# Table of density, band gap, effective electron mass and mean nearest-neighbour distance for crystals that contain silicon

We calculate the density, band gap, effective electron mass and mean nearest-neighbour distance of 6 crystals that contain silicon with PBEsol, using SIESTA, and collect the results in the table below. Measured band gaps are usually larger than those that PBEsol gives.

| crystal | structure | density (g/cm³) | band gap (eV) | electron mass (mₑ) | mean nearest-neighbour distance (Å) |
|---|---|---|---|---|---|
| HfSiSn2O8 | Pmmm | 6.92 | 1.196 | 0.3 | 1.9683 |
| Sr2CdSi2O7 | P-42_1m | 4.33 | 3.496 | 0.4 | 1.8306 |
| Zr3Si2O10 | C2/m | 4.74 | 2.688 | 1.3 | 1.8231 |
| Si3N4 | I-43d | 3.44 | 3.856 | 0.6 | 1.7519 |
| MgSi2GeO7 | C2 | 3.84 | 3.687 | 0.4 | 1.6976 |
| Si3SnO8 | R3m | 2.31 | 2.987 | 1.5 | 1.6406 |

The density and the band gap mostly move in opposite directions: where the density is higher, the band gap is usually smaller. Compare MgSi2GeO7 and Si3SnO8: the density is 3.84 g/cm³ for MgSi2GeO7 and 2.31 g/cm³ for Si3SnO8, while the band gap is 3.687 eV and 2.987 eV. So MgSi2GeO7 has the higher density but a larger band gap.